Below are 7 crystals of space group C2 with their band gaps, as calculated in Quantum ESPRESSO 7.5 with WC. The crystal structures had been relaxed with PBE before these calculations. The mean atomic mass is simply derived from the formula, so it does not depend on the calculations.

| crystal | band gap (eV) | mean atomic mass (u) |
|---|---|---|
| LiScAs2O7 | 3.5 | 29 |
| CaZrNb2O8 | 3.2 | 37 |
| HfSi2SnO8 | 3.4 | 40 |
| YScTaNbO8 | 3.5 | 45 |
| Al2Cu2SbPCl2 | 1.1 | 51 |
| YScTa2O8 | 3.8 | 52 |
| TiMoBi2O8 | 1.8 | 57 |

In terms of band gap, Al2Cu2SbPCl2 sits at the low end with 1.1 eV and YScTa2O8 at the high end with 3.8 eV. For these crystals, knowing the band gap tells you little about the mean atomic mass. The 3 crystals that contain scandium have a mean band gap of 3.6 eV, the others one of 2.4 eV.

Calculations like these don't tell us whether all of these crystals can actually be made, and some of them exist only on paper.